# Calculated values of densities across crystals of two elements

For 6 crystals of two elements, we report the densities as obtained from calculations with PBE, run in VASP 6.6.1. Unlike the other columns, the mean atomic mass is not calculated in these runs. It is derived from the formula alone.

| crystal | density (g/cm³) | mean atomic mass (u) |
|---|---|---|
| CoRu3 (P-6m2) | 11.40 | 90.54 |
| Cu2O (Pn-3m) | 5.95 | 47.70 |
| TiAl3 (Pmmm) | 3.27 | 32.20 |
| ScS4 (Cmmm) | 2.92 | 34.64 |
| CaB3 (P6_3/mmc) | 2.65 | 18.13 |
| BN (P4/mmm) | 2.15 | 12.41 |

- The density ranges from 2.15 g/cm³ for BN up to 11.40 g/cm³ for CoRu3.
- In general, the mean atomic mass follows the density: where the density is higher, the mean atomic mass is usually higher too.
- One departure from this trend is TiAl3: its density of 3.27 g/cm³ is higher than that of ScS4 (2.92 g/cm³), yet its mean atomic mass, 32.20 u, is lower than the 34.64 u of ScS4.
- Although the atoms of ScS4 are heavier on average than those of TiAl3, ScS4 has the lower density. Density is the mean atomic mass divided by the volume per atom, and the volume per atom of ScS4, 19.7 Å³, is larger than the 16.3 Å³ of TiAl3, which is enough to explain the result.

PBE usually gives volumes slightly larger than measured ones, and so densities that are slightly too low.